# Table of lattice parameter a, density and band gap for crystals of space group P6_3mc

Using SIESTA, I obtained the lattice parameter a, density and band gap of 8 crystals of space group P6_3mc at the RPBE level. These calculated values are listed in the table. Unlike the other columns, the mean atomic mass is not a result of the calculations but is fixed by the formula.

| crystal | a (Å) | density (g/cm³) | mean atomic mass (u) | band gap (eV) |
|---|---|---|---|---|
| SiC | 3.1127 | 3.114 | 20 | 2.273 |
| NaSnP | 3.9986 | 3.466 | 58 | 0.608 |
| Mg2HgS3 | 4.1771 | 3.784 | 58 | 1.390 |
| TiC | 3.5859 | 4.069 | 30 | 0.000 |
| Be2HgS3 | 3.6642 | 4.769 | 52 | 1.070 |
| Cd2HgS3 | 4.2519 | 5.383 | 87 | 0.702 |
| NbGaC2 | 3.4885 | 5.549 | 47 | 0.323 |
| SnC | 3.6418 | 6.346 | 65 | 0.706 |

On the whole, the lattice parameter a rises with the mean atomic mass: where the mean atomic mass is higher, the lattice parameter a is mostly larger too. This does not hold for SnC and NaSnP. Although SnC has the higher mean atomic mass (65 u against 58 u), its lattice parameter a (3.6418 Å) is smaller than that of NaSnP (3.9986 Å). Measured band gaps are usually larger than those calculated with RPBE.